Calculated mean nearest-neighbour distance and surface energy for a set of films that contain germanium

Listed below are 13 films that contain germanium together with their mean nearest-neighbour distance and surface energy. These quantities were computed with SevenNet-0+D3(BJ), and the calculations were run in SevenNet.

| crystal | crystal structure | film | mean nearest-neighbour distance (Å) | surface energy (J/m²) |
|---|---|---|---|---|
| SiGeN2O(100) | P2_1 | 19.3 Å | 1.6943 | 1.833 |
| Al2SiGeO7(010) | Cm | 7.8 Å | 1.7268 | 1.790 |
| LiGeBO4(100) | I-4 | 9.0 Å | 1.5781 | 1.645 |
| Si3GeO8(100) | Cmmm | 9.1 Å | 1.7555 | 1.634 |
| HfGeO4(010) | Cmmm | 10.0 Å | 1.9447 | 1.513 |
| SiGeO4(100) | P-42_1m | 8.5 Å | 1.7780 | 1.308 |
| GeSnO4(010) | P2_1/c | 9.3 Å | 1.9070 | 1.221 |
| GeO2(100) | rutile | 4.4 Å | 1.8347 | 1.088 |
| ZrGeO4(010) | Cmmm | 6.8 Å | 1.9200 | 1.081 |
| Mg6SiGe2(100) | Immm | 6.8 Å | 2.7144 | 1.011 |
| TiGeO4(010) | Cmmm | 6.4 Å | 1.8542 | 0.864 |
| Ca4SiGe(101) | P4/mmm | 12.3 Å | 3.0527 | 0.596 |
| SiGe2Pb3C6(10-10) | P31m | 5.2 Å | 1.9015 | 0.564 |

As a rule, though with some deviations, the crystals whose mean nearest-neighbour distance is larger are those whose surface energy is lower. One deviation concerns HfGeO4(010) and TiGeO4(010). The mean nearest-neighbour distance is larger for HfGeO4(010), at 1.9447 Å against 1.8542 Å, but the surface energy of HfGeO4(010), 1.513 J/m², is higher than that of TiGeO4(010), 0.864 J/m². GeSnO4(010) and SiGe2Pb3C6(10-10) have nearly the same mean nearest-neighbour distance, 1.9070 Å and 1.9015 Å, yet their surface energies differ clearly, at 1.221 J/m² and 0.564 J/m².